## Table of density, band gap and volume per atom for crystals that contain zinc

So far I have finished 7 crystals that contain zinc. The table shows their density, band gap and volume per atom, all calculated with PBE in VASP.

```
crystal,density (g/cm³),band gap (eV),volume per atom (Å³)
Zn3Bi2 (Pn-3m),7.1,0.00,28.7
CaZn3Cd2O6 (P3m1),5.2,0.47,14.8
Mg3ZnO4 (R3m),4.3,2.32,9.8
ZrZnSeC (P3m1),5.1,0.63,20.0
ZnSe (P4_2/mnm),4.8,1.28,24.9
Zn8Ag7Au (Pm-3m),9.5,0.00,16.1
ZnAu4 (R-3m),16.3,0.00,17.4
```

I see a general tendency for a larger band gap to go with a lower density.

With PBE, calculated band gaps usually come out smaller than the measured values.